## Calculated Poisson's ratio and extinction coefficient at 193 nm for crystals with the rock-salt structure

For 8 crystals with the rock-salt structure I give here the Poisson's ratio and extinction coefficient at 193 nm. The values come from my own calculations with PBEsol, run in GPAW.

| crystal | Poisson's ratio | extinction coefficient at 193 nm |
|---|---|---|
| MgO | 0.187 | 0.27 |
| SnTe | 0.232 | 2.13 |
| ZrN | 0.253 | 1.72 |
| PbSe | 0.268 | 1.34 |
| SnSe | 0.274 | 1.53 |
| ZnS | 0.282 | 2.42 |
| ZnSe | 0.294 | 2.09 |
| CdO | 0.352 | 1.46 |

Sorting the crystals by extinction coefficient at 193 nm brings no clear order into their Poisson's ratio.